### Computed density of states near the Fermi level and Fermi velocity for elemental crystals

The table lists the density of states near the Fermi level and Fermi velocity of 20 elemental crystals, calculated with WC in Elk 10.4.9. Before these calculations, the geometries were relaxed with PBEsol.

| crystal | DOS within 0.2 eV of the Fermi level (states/eV per atom) | mean Fermi velocity (×10⁵ m/s) |
|---|---|---|
| Bi (Pm-3m) | 0.6 | 16.956 |
| Sn (I4/mmm) | 0.5 | 14.940 |
| Al (hcp) | 0.4 | 14.673 |
| Pb (bcc) | 0.6 | 13.429 |
| Au (fcc) | 0.3 | 13.392 |
| Ag (hcp) | 0.3 | 13.385 |
| Mg (fcc) | 0.5 | 11.370 |
| Na (I4/mmm) | 0.5 | 10.678 |
| Cu (Cmcm) | 0.3 | 10.256 |
| K (hcp) | 0.7 | 7.935 |
| Li (hcp) | 0.5 | 7.918 |
| La (fcc) | 1.8 | 4.680 |
| Fe (hcp) | 1.2 | 3.791 |
| Cr (fcc) | 1.8 | 3.313 |
| Mn (bcc) | 2.1 | 3.270 |
| Cr (hcp) | 1.6 | 3.230 |
| Lu (hcp) | 1.6 | 3.104 |
| Sr (bcc) | 1.1 | 2.914 |
| Pd (hcp) | 2.3 | 2.555 |
| Ni (hcp) | 2.0 | 2.169 |

The density of states near the Fermi level broadly decreases as the Fermi velocity increases across the table. The trend does not hold for Bi relative to Cu. The Fermi velocity is higher for Bi (16.956 ×10⁵ m/s) than for Cu (10.256 ×10⁵ m/s), while the density of states near the Fermi level is higher for Bi (0.6 states/eV per atom) than for Cu (0.3 states/eV per atom). A further exception is La, which has a higher Fermi velocity than Sr (4.680 ×10⁵ m/s against 2.914 ×10⁵ m/s) but a higher density of states near the Fermi level (1.8 states/eV per atom against 1.1 states/eV per atom).